**Crystals of four elements and their net spin moments per atom**

AM05 calculations performed in VASP provide the net spin moments per atom of the 13 crystals of four elements collected here. The crystal structures used here had previously been relaxed with PBEsol. The mean atomic mass listed in the table is obtained from the formula and does not depend on the calculations.

| crystal | structure | mean atomic mass (u) | net moment per atom (μB) |
|---|---|---|---|
| HfTi2VO8 | P-1 | 38 | 0.08 |
| HfNbCrN3 | P3m1 | 61 | 0.37 |
| Pd2IrRuGe2 | P4/nmm | 109 | 0.08 |
| La2HfCoO6 | P4/mmm | 61 | 0.04 |
| Ba2NiMoSe6 | Fm-3m | 90 | 0.07 |
| Mg2MnZnO4 | P4mm | 29 | 0.60 |
| MnFe2Co3Ni2 | Pmmm | 58 | 1.73 |
| CoPd2IrGe2 | P4/nmm | 102 | 0.04 |
| SrYCoO4 | Cmmm | 43 | 0.05 |
| TaFePb2O6 | P4/mmm | 75 | 0.37 |
| NbVIr2O8 | Pmmm | 55 | 0.00 |
| TiMnCo4Pb2 | P4/nmm | 94 | 0.88 |
| Fe2SnPbO6 | Fm-3m | 53 | 0.66 |

Among these crystals, MnFe2Co3Ni2 has the largest net spin moment per atom (1.73 μB) and NbVIr2O8 the smallest net spin moment per atom (0.00 μB). The mean atomic mass shows no systematic dependence on the net spin moment per atom for these crystals. The mean net spin moment per atom is 1.07 μB for the 3 crystals that contain manganese and 0.18 μB for all other crystals in the table.